Below are 8 crystals that contain magnesium. For each, band gap, effective electron mass and effective hole mass were calculated with PW91, using GPAW. The crystal structures were relaxed beforehand with PBE, a different method.

```
crystal      structure  band gap (eV)  electron mass (mₑ)  hole mass (mₑ)
Mg3CdHg2Te6         Pm          0.474               0.056           0.141
MgZn2Hg3S6        P3m1          0.309               0.065           0.185
Mg2Zn3Hg3S8       P3m1          0.374               0.107           0.311
Mg2Zn2SeS3        Amm2          2.074               0.195           0.505
Mg3Zn4CdO8          Pm          1.270               0.217           0.773
MgCdSn2O6           R3          1.613               0.222           2.360
MgPb2Br6         P-3m1          2.660               0.555           1.665
MgCO3             R-3c          4.976               1.311           3.643
```

MgCO3 has the largest effective hole mass in the table, 3.643 mₑ. The smallest effective hole mass belongs to Mg3CdHg2Te6, with 0.141 mₑ. Sorted by effective hole mass, the crystals show a mostly rising effective electron mass. A crystal with a larger effective hole mass usually has a larger effective electron mass. Compare MgCdSn2O6 and MgPb2Br6. For MgCdSn2O6, the effective hole mass is 2.360 mₑ, for MgPb2Br6 it is 1.665 mₑ. So the effective hole mass of MgCdSn2O6 is larger. But the effective electron mass of MgCdSn2O6, 0.222 mₑ, is smaller than that of MgPb2Br6, 0.555 mₑ.